### Computed electron affinity, ionisation energy and surface energy of selected films with (10-10) faces

We calculated the electron affinity, ionisation energy and surface energy of 9 films with (10-10) faces with PBEsol, using VASP. The results are summarized in the table.

| crystal | crystal structure | film | electron affinity (eV) | ionisation energy (eV) | surface energy (J/m²) |
|---|---|---|---|---|---|
| PdTe2(10-10) | CdI2 type | 3.5 Å | 4.4 | 4.475 | 0.364 |
| ZnSe(10-10) | P6_3mc | 10.4 Å | 4.1 | 5.564 | 0.480 |
| AlSb(10-10) | wurtzite | 7.5 Å | 3.9 | 4.938 | 0.540 |
| ScAlN2(10-10) | R-3m | 4.4 Å | 3.3 | 3.514 | 2.869 |
| CaAs(10-10) | P-62m | 4.5 Å | 2.8 | 2.794 | 0.914 |
| Sc2Al3InN6(10-10) | P31m | 14.8 Å | 2.2 | 4.308 | 1.440 |
| LaScO3(10-10) | P6_3/mmc | 6.5 Å | 2.1 | 5.641 | 0.722 |
| Sr2MgH6(10-10) | P-3m1 | 14.1 Å | 1.2 | 2.783 | 0.746 |
| Li2HfF6(10-10) | P-31m | 8.6 Å | 1.1 | 8.802 | 0.281 |

- Among these crystals, Li2HfF6(10-10) has the highest ionisation energy (8.802 eV) and Sr2MgH6(10-10) the lowest (2.783 eV).
- Crystals with a higher surface energy tend to have a lower ionisation energy.
- One exception is LaScO3(10-10). Its surface energy of 0.722 J/m² is higher than the 0.364 J/m² of PdTe2(10-10), but its ionisation energy, 5.641 eV, is higher than that of PdTe2(10-10), 4.475 eV.